## The density and volume per atom of crystals that contain hydrogen

The table below lists the density and volume per atom of 13 crystals that contain hydrogen, which we calculate with PBE in VASP. The column for mean atomic mass comes from the formula alone and not from the calculations.

| crystal | structure | density (g/cm³) | mean atomic mass (u) | volume per atom (Å³) |
|---|---|---|---|---|
| Bi3H2 | R-3m | 9.51 | 126 | 21.97 |
| Ta3H2 | R-3c | 15.15 | 109 | 11.94 |
| Hf4H3 | P3m1 | 12.20 | 102 | 13.94 |
| Ga8H | I4/mmm | 5.91 | 62 | 17.46 |
| SbH | P-3m1 | 3.28 | 61 | 31.05 |
| Zr3H2 | P6mm | 5.05 | 55 | 18.12 |
| BiH4 | P4/mmm | 7.38 | 43 | 9.59 |
| BaZn2H6 | Fm-3m | 3.92 | 30 | 12.92 |
| Ga2SnH6 | Fm-3m | 4.11 | 29 | 11.85 |
| Al3H2 | C2/m | 1.65 | 17 | 16.68 |
| TiH5 | P4/nmm | 1.74 | 9 | 8.41 |
| CuH8 | C2/m | 1.30 | 8 | 10.16 |
| AlH4 | Pm-3m | 1.32 | 6 | 7.80 |

Crystals with a higher mean atomic mass tend to have a larger volume per atom as well, though the relation is not strict. Compared with Zr3H2, Ta3H2 has a higher mean atomic mass, 109 u against 55 u, but a volume per atom that is smaller, 11.94 Å³ against 18.12 Å³.

The mean atomic mass hardly separates Ga8H (62 u) from SbH (61 u), yet their volume per atom does: 17.46 Å³ against 31.05 Å³. SbH has the largest volume per atom in the table, 31.05 Å³, and AlH4 has the smallest, 7.80 Å³.